# Overview of distance to the site's neighbours and change in volume per atom for tin-doped crystals

You'll find 12 tin-doped crystals listed below together with their distance to the site's neighbours and change in volume per atom, each calculated with PBE using CP2K 2026.2.

\begin{tabular}{lrrrr}
\hline
crystal & crystal structure & defect & mean distance to neighbours (Å) & change in volume (\%) \\
\hline
B2SbAs & P-4m2 & Sn-doped, cell of 32 atoms & 2.2950 & 1.673 \\
BAs & zinc blende & Sn-doped, cell of 32 atoms & 2.2360 & 1.818 \\
Hf3Ge2 & P4/mbm & Sn-doped, cell of 30 atoms & 2.8868 & 1.608 \\
Al4B2Sb3As3 & P3m1 & Sn-doped, cell of 36 atoms & 2.6022 & -0.339 \\
PbS & rock salt & Sn-doped, cell of 32 atoms & 2.9707 & -0.368 \\
LaPtSb & half-Heusler & Sn-doped, cell of 24 atoms & 2.9608 & 0.439 \\
Mg & fcc & Sn-doped, cell of 27 atoms & 3.2165 & 0.313 \\
Si2C & P-3m1 & Sn-doped, cell of 24 atoms & 2.9740 & 19.386 \\
Al2SbP & R3m & Sn-doped, cell of 28 atoms & 2.6153 & -0.125 \\
ScInCu2O4 & P-3m1 & Sn-doped, −1\% biaxial strain in the (0001) plane, cell of 32 atoms & 2.1479 & 0.559 \\
Ga3In3Sb4P2 & C222 & Sn-doped, cell of 24 atoms & 2.8553 & 0.919 \\
Al10WMo & P312 & Sn-doped, cell of 36 atoms & 2.8647 & 1.607 \\
\hline
\end{tabular}

I can't see any clear relation between change in volume per atom and distance to the site's neighbours in this table. Of all the crystals here, Sn-doped Si2C has the largest change in volume per atom (19.386 %) and Sn-doped PbS the smallest (−0.368 %).